Band gaps of crystals of two elements from calculation

For 20 crystals of two elements, we calculated the band gaps with HSE06+D3(BJ), using VASP 6.6.1. The results are given below. All structures used here were relaxed beforehand with r2SCAN+D3(BJ). Unlike the other columns, the mean atomic mass is derived from the formula rather than calculated.

```
crystal  structure  band gap (eV)  mean atomic mass (u)
InTe           R3m           0.98                 121.2
NbTe2         C2/m           0.00                 116.0
TaSe2         R-3m           0.00                 113.0
PI5         P4/nmm           0.00                 110.9
Bi2S3         Pnnm           1.17                 102.8
TiTe2     P6_3/mmc           0.00                 101.0
As4Te3        R-3m           0.00                  97.5
SiTe2         Ibam           0.83                  94.4
In2Se3        R-3m           0.62                  93.3
Te2C          Cmce           0.99                  89.1
TaS2          R-3m           0.00                  81.7
HfS2          Pa-3           1.22                  80.9
MgTe          R-3m           2.82                  76.0
TiSe5         Cmcm           0.00                  73.8
InS            R3m           1.70                  73.4
TiSe3       P2_1/m           0.54                  71.2
BTe           R-3m           2.11                  69.2
ZrS2        P6_3mc           1.77                  51.8
ZrO2          R-3m           5.46                  41.1
SeO2          Aea2           2.54                  37.0
```

A higher mean atomic mass is, in most cases, accompanied by a smaller band gap. Compared with TiSe5, Bi2S3 has a higher mean atomic mass (102.8 u against 73.8 u) but a larger band gap (1.17 eV against 0.00 eV), contrary to the trend. A second exception is found for InTe and TaS2. InTe has the higher mean atomic mass of the two (121.2 u against 81.7 u), yet its band gap is larger than that of TaS2 (0.98 eV against 0.00 eV).